The following 8 crystals of space group F-43m that contain oxygen are shown with lattice parameter a and Debye temperature. The calculations used MACE-MPA-0 and were run in MACE 0.3.16.

| crystal | a (Å) | elastic Debye temperature (K) |
|---|---|---|
| ZnIn4CdO8 | 9.19 | 381.9 |
| BaSrHfRuO6 | 8.19 | 461.4 |
| BaSrZrTiO6 | 8.21 | 514.8 |
| KSrTaNbO6 | 8.12 | 532.8 |
| Mg4HfSiO8 | 8.46 | 572.5 |
| Al4CdCuO8 | 8.33 | 579.0 |
| ZnAl4CdO8 | 8.32 | 608.2 |
| Mg4TiSnO8 | 8.57 | 610.8 |

The lattice parameter a ranges from 8.12 Å for KSrTaNbO6 to 9.19 Å for ZnIn4CdO8. No clear link between lattice parameter a and Debye temperature appears in these data. Averaged over the 3 crystals that contain strontium, the lattice parameter a is 8.17 Å. For the others it is 8.57 Å.